Listed below are 8 crystals of space group R3c with their elastic constant C33, Debye temperature and longitudinal speed of sound, calculated in SevenNet at the SevenNet-0 level.

```
crystal  C33 (GPa)  elastic Debye temperature (K)  longitudinal speed of sound (km/s)
Ag3AsO3      109.0                          221.1                               3.512
AlInS3       111.0                          340.3                               5.407
VIrO3        247.4                          340.4                               5.501
ZrCoO3       186.2                          441.2                               6.221
ScInO3       206.7                          475.3                               6.608
AlInO3       218.6                          558.5                               6.722
CrFeO3       226.9                          552.3                               6.917
ScFeO3       217.8                          584.2                               7.650
```

The Debye temperature ranges from 221.1 K for Ag3AsO3 to 584.2 K for ScFeO3. In most cases, a higher longitudinal speed of sound goes with a higher Debye temperature. Compared with AlInO3, CrFeO3 has a higher longitudinal speed of sound (6.917 km/s against 6.722 km/s) but a Debye temperature that is lower (552.3 K against 558.5 K). This pair runs against the tendency.